### Worked example: band gap and mean nearest-neighbour distance of films with (11-20) faces

In this exercise we look at 9 films with (11-20) faces. For each one, the band gap and mean nearest-neighbour distance were calculated with r2SCAN, using the unnamed code.

| crystal | crystal structure | film | band gap (eV) | mean nearest-neighbour distance (Å) |
|---|---|---|---|---|
| SiC2(11-20) | P3m1 | 7.3 Å | 0.0 | 1.6629 |
| InGaZnO4(11-20) | R3m | 4.9 Å | 1.6 | 1.9309 |
| GaAgBrN(11-20) | R3m | 10.0 Å | 0.8 | 2.1003 |
| TaNb2N3(11-20) | P-6m2 | 7.3 Å | 0.0 | 2.1363 |
| Nb2CN(11-20) | R-3m | 4.7 Å | 0.0 | 2.1406 |
| NiS(11-20) | R3m | 18.8 Å | 0.0 | 2.2149 |
| Ta2BP(11-20) | R-3m | 10.0 Å | 0.0 | 2.2857 |
| Al2GaP3(11-20) | P3m1 | 5.8 Å | 0.7 | 2.3346 |
| In4CdSb4S(11-20) | R3m | 6.8 Å | 0.7 | 2.7244 |

Plotting band gap against mean nearest-neighbour distance for this table would show a scatter without a clear trend. A useful pair to look at is GaAgBrN(11-20) and TaNb2N3(11-20). With a mean nearest-neighbour distance of 2.1003 Å and 2.1363 Å they are close, yet the band gap is 0.8 eV for GaAgBrN(11-20) and 0.0 eV for TaNb2N3(11-20). If we sort by mean nearest-neighbour distance, In4CdSb4S(11-20) comes out on top with 2.7244 Å and SiC2(11-20) ends up last with 1.6629 Å.